# Crystals that contain copper: mean nearest-neighbour distance and maximum zone-centre phonon frequency without LO shift

This table covers 11 crystals that contain copper and gives mean nearest-neighbour distance and maximum zone-centre phonon frequency without LO shift for each. The values come from PBEsol calculations run in the unnamed code.

| crystal | structure | mean nearest-neighbour distance (Å) | max. phonon at Γ, no LO shift (cm⁻¹) |
|---|---|---|---|
| Cu2AgIr | I-4m2 | 2.62 | 223 |
| TiTaCu2 | Heusler | 2.65 | 236 |
| Cu2AgRu | I-4m2 | 2.65 | 241 |
| TiCu | Pmma | 2.61 | 277 |
| BaAl3Cu | I4mm | 2.71 | 278 |
| Zn2Cu3S5 | I4/mmm | 2.41 | 284 |
| CuS | P4_2/mmc | 2.27 | 351 |
| Al3CoNiCu | Cmcm | 2.43 | 408 |
| Al2CuPSe2 | I-4m2 | 2.37 | 431 |
| BeCu2 | cubic Laves | 2.45 | 441 |
| LiCuBrF | P3m1 | 2.07 | 515 |

Sort the rows by mean nearest-neighbour distance, and the maximum zone-centre phonon frequency without LO shift mostly falls. Compare BaAl3Cu with Cu2AgIr. The mean nearest-neighbour distance is 2.71 Å for BaAl3Cu and 2.62 Å for Cu2AgIr. The maximum zone-centre phonon frequency without LO shift is 278 cm⁻¹ and 223 cm⁻¹. So BaAl3Cu has the larger mean nearest-neighbour distance and yet the higher maximum zone-centre phonon frequency without LO shift. Compare also BeCu2 and CuS. BeCu2 has the larger mean nearest-neighbour distance: 2.45 Å, while CuS has 2.27 Å. Its maximum zone-centre phonon frequency without LO shift is nevertheless higher: 441 cm⁻¹, while CuS has 351 cm⁻¹.